**Table of densities for crystals of space group Pmm2**

For 11 crystals of space group Pmm2, the densities were calculated with PBE using VASP 6.6.1. The values are given below. The mean atomic mass in the table is not a result of the calculations but follows directly from the formula.

\begin{tabular}{lrr}
\hline
crystal & density (g/cm³) & mean atomic mass (u) \\
\hline
Al3Si2N3 & 2.96 & 22 \\
WC3 & 9.05 & 55 \\
CrIn2N2 & 5.78 & 62 \\
P & 3.50 & 31 \\
HfGe3 & 8.95 & 99 \\
Al5As & 2.90 & 35 \\
B4As3N & 4.96 & 35 \\
Na & 1.02 & 23 \\
KNd2Sb3 & 5.07 & 115 \\
B & 2.27 & 11 \\
In2SiS & 4.80 & 72 \\
\hline
\end{tabular}

On the whole, density increases along with mean atomic mass: where the mean atomic mass is higher, the density is usually higher too. Exceptions exist, such as KNd2Sb3 compared with WC3. The mean atomic mass of KNd2Sb3 (115 u) is higher than that of WC3 (55 u), but its density (5.07 g/cm³) is lower than 9.05 g/cm³. That KNd2Sb3 is less dense than WC3 despite its heavier atoms comes down to volume. Each atom of KNd2Sb3 occupies 37.86 Å³, each atom of WC3 only 10.09 Å³, and since density is mean atomic mass over volume per atom, this difference decides the result. Of all entries, WC3 has the highest density, at 9.05 g/cm³, while Na has the lowest density, at 1.02 g/cm³.